Formation energy, basal-plane product of resistivity and mean free path and volume per atom of crystals that contain aluminium

For 11 crystals that contain aluminium, we calculated the formation energy, basal-plane product of resistivity and mean free path and volume per atom with PBEsol in VASP 6.6.1, and the results are gathered in the table below. The mean atomic mass is simply worked out from the formula, so it is not a result of the calculations.

```
crystal   structure  formation energy (eV/atom)  basal-plane product of resistivity and mean free path (×10⁻¹⁶ Ω m²)  mean atomic mass (u)  volume per atom (Å³)
AlAu2        I4/mcm                     -0.2613                                                               20.053                   140                17.570
Sc3AlCu2     P4/mmm                     -0.3356                                                               12.099                    48                17.386
TiAl        WC type                     -0.2562                                                                6.511                    37                16.192
AlWAsC         P3m1                      0.3550                                                               12.808                    74                15.862
NbAlPtRu       P4mm                     -0.6555                                                                8.366                   104                14.677
Al3Ni         P-6m2                     -0.2091                                                                9.733                    35                14.242
AlCuPt         P3m1                     -0.3463                                                                8.403                    95                13.851
AlCu           P3m1                     -0.0282                                                               10.345                    45                13.512
Al3Rh2Ru     P4/mmm                     -0.9715                                                               14.108                    65                13.134
AlCoIr2        P3m1                     -0.1579                                                                7.204                   118                13.117
AlWCN          P3m1                     -0.2653                                                               21.759                    59                11.751
```

The largest basal-plane product of resistivity and mean free path in the table belongs to AlWCN (21.759 ×10⁻¹⁶ Ω m²). The smallest basal-plane product of resistivity and mean free path belongs to TiAl (6.511 ×10⁻¹⁶ Ω m²). If we compare the basal-plane product of resistivity and mean free path with the formation energy, no consistent pattern appears for these crystals.

Whether every one of these crystals can be made is not something these calculations can answer. Some exist only as calculated structures.